We calculated the lattice parameter c, volume per atom and density of 8 crystals of space group Pmn2_1 with vdW-DF-cx, running the calculations in SIESTA 5.4.2. The table gathers the results.

| crystal | c (Å) | volume per atom (Å³) | density (g/cm³) |
|---|---|---|---|
| OsSnS | 6.31 | 18.314 | 10.31 |
| HfTiN | 5.05 | 13.717 | 9.70 |
| NiPtSi2 | 5.81 | 13.729 | 9.37 |
| ZrTaSi2 | 5.15 | 16.303 | 8.36 |
| Pb2TeSe | 4.50 | 31.968 | 8.06 |
| GeSnO4 | 4.61 | 11.206 | 6.31 |
| ZrTiSi2 | 5.17 | 16.189 | 5.01 |
| Zn2SeS | 6.45 | 21.652 | 4.64 |

Plotting lattice parameter c against volume per atom for these crystals would give no clear trend. The largest volume per atom belongs to Pb2TeSe (31.968 Å³), the smallest to GeSnO4 (11.206 Å³).